Formation energy and mean nearest-neighbour distance for crystals of three elements

Here we collect 12 crystals of three elements. For each one the table gives the formation energy and mean nearest-neighbour distance, calculated with SevenNet-0 using SevenNet 0.13.0.

```
crystal,structure,formation energy (eV/atom),mean nearest-neighbour distance (Å)
Zr3TiO8,R-3m,-3.1871,2.15
Si2Sn2C,R3m,0.6262,2.27
In2TeS,R-3m,-0.3443,2.96
Al2Ge2O7,C2/c,-2.3096,1.76
MgMnS2,R3m,-0.9797,2.44
PtGeF6,R-3m,-1.4238,2.03
Cd8Ni3Ir3,C2/m,0.1418,2.67
CdSO4,Pmn2_1,-1.3988,1.62
Mg3Zn2O5,C2/m,-2.1811,2.13
Co3Ni4Sn4,P3m1,-0.0985,2.51
HfTiO4,I4_1/a,-3.3141,1.91
GaBAs2,R3m,0.0000,2.20
```

Crystals with a larger mean nearest-neighbour distance tend to have a higher formation energy as well, though not in every case. Not every pair follows this. For Zr3TiO8 the mean nearest-neighbour distance is 2.15 Å and the formation energy is -3.1871 eV/atom. For CdSO4 they are 1.62 Å and -1.3988 eV/atom. So the larger mean nearest-neighbour distance here comes with the lower formation energy. In2TeS is also an exception when compared with Si2Sn2C. Its mean nearest-neighbour distance is larger, 2.96 Å compared with 2.27 Å, while its formation energy is lower, -0.3443 eV/atom compared with 0.6262 eV/atom. In2TeS comes out on top in mean nearest-neighbour distance, at 2.96 Å, while CdSO4 sits at the bottom with 1.62 Å.